Listed here are 14 films that contain arsenic with their ionisation energy, electron affinity and band gap, calculated with TPSS in VASP 6.6.1. Before these calculations, the structures were relaxed with PBEsol.

| crystal | crystal structure | film | ionisation energy (eV) | electron affinity (eV) | band gap (eV) |
|---|---|---|---|---|---|
| Al4Sb3As(010) | Cm | 10.7 Å | 4.975 | 4.43 | 0.5 |
| Al3SbAs2(100) | Imm2 | 10.3 Å | 5.213 | 4.51 | 0.7 |
| Ga3AlAs4(11-20) | P3m1 | 10.0 Å | 5.198 | 3.88 | 1.3 |
| InAs(110) | zinc blende | 10.8 Å | 4.846 | 4.06 | 0.8 |
| Ga3InSbAs3(010) | Cm | 10.4 Å | 4.809 | 4.12 | 0.7 |
| Al3AsP2(11-20) | P3m1 | 9.8 Å | 5.618 | 4.68 | 0.9 |
| Al3Ga2As3P2(100) | Imm2 | 5.9 Å | 5.271 | 5.04 | 0.2 |
| Al5As2P3(11-20) | R3m | 7.9 Å | 5.646 | 4.34 | 1.3 |
| Al2BSbAs2(100) | Imm2 | 7.8 Å | 5.266 | 4.50 | 0.8 |
| Al2GaAs3(100) | I-4m2 | 4.0 Å | 5.535 | 3.65 | 1.9 |
| Ga3In2As4P(100) | I-4m2 | 6.1 Å | 4.886 | 4.66 | 0.2 |
| AlGaIn3As5(11-20) | R3m | 6.3 Å | 5.021 | 4.61 | 0.4 |
| Al2Ga4SbAsP4(11-20) | – | 8 Å, As at the surface | 5.175 | 4.15 | 1.0 |
| In3As2P(110) | C222_1 | 17.1 Å | 4.859 | 3.90 | 1.0 |

Where the electron affinity is larger, the band gap is usually smaller. An exception is Al3AsP2(11-20). Its electron affinity is larger than that of Al4Sb3As(010) (4.68 eV against 4.43 eV), but its band gap is larger: 0.9 eV against 0.5 eV. Al3AsP2(11-20) and Ga3In2As4P(100) are close in electron affinity (4.68 eV, 4.66 eV) but not in band gap (0.9 eV, 0.2 eV).